Calculations with mBJ in VASP were carried out for 13 crystals that contain gallium, and the resulting effective electron mass, effective hole mass and band gap are collected in the table. Geometries were taken from a previous relaxation with PBEsol. The column with the mean atomic mass is derived from the formula, not from the calculated results.

| crystal | structure | mean atomic mass (u) | electron mass (mₑ) | hole mass (mₑ) | band gap (eV) |
|---|---|---|---|---|---|
| Al2GaSb2P | P3m1 | 66.36 | 0.181 | 0.21 | 0.799 |
| Al2GaInSb2As2 | Pm | 78.98 | 0.134 | 0.22 | 0.757 |
| GaB3As4 | P-43m | 50.23 | 0.282 | 0.23 | 0.976 |
| GaInHgTe4 | Ama2 | 127.93 | 0.186 | 0.25 | 0.395 |
| GaAl3As4 | P-43m | 56.29 | 0.187 | 0.28 | 1.885 |
| GaBP2 | P-4m2 | 35.62 | 0.280 | 0.30 | 1.196 |
| Al5GaSbAs5 | Pm | 58.42 | 0.184 | 0.32 | 1.508 |
| Ga2InN3 | R3 | 49.38 | 0.193 | 0.53 | 1.982 |
| YSc5GaN7 | Cm | 34.39 | 0.389 | 0.53 | 1.288 |
| Al2Ga2InN5 | R3m | 37.83 | 0.290 | 0.84 | 1.898 |
| YScGaN3 | P3m1 | 40.93 | 0.456 | 0.85 | 1.733 |
| Mg2Al3GaO8 | Cm | 23.38 | 0.411 | 1.79 | 5.529 |
| Al2Ga2Bi2Se9 | Pbam | 88.14 | 0.198 | 2.25 | 1.075 |

Mean atomic mass and band gap run roughly against each other: the crystals with a higher mean atomic mass mostly have a smaller band gap. An exception is found for GaAl3As4 and GaBP2: GaAl3As4 has the higher mean atomic mass of the two (56.29 u against 35.62 u), yet its band gap is larger (1.885 eV against 1.196 eV). Of all entries, Mg2Al3GaO8 has the largest band gap, at 5.529 eV, while GaInHgTe4 has the smallest band gap, at 0.395 eV.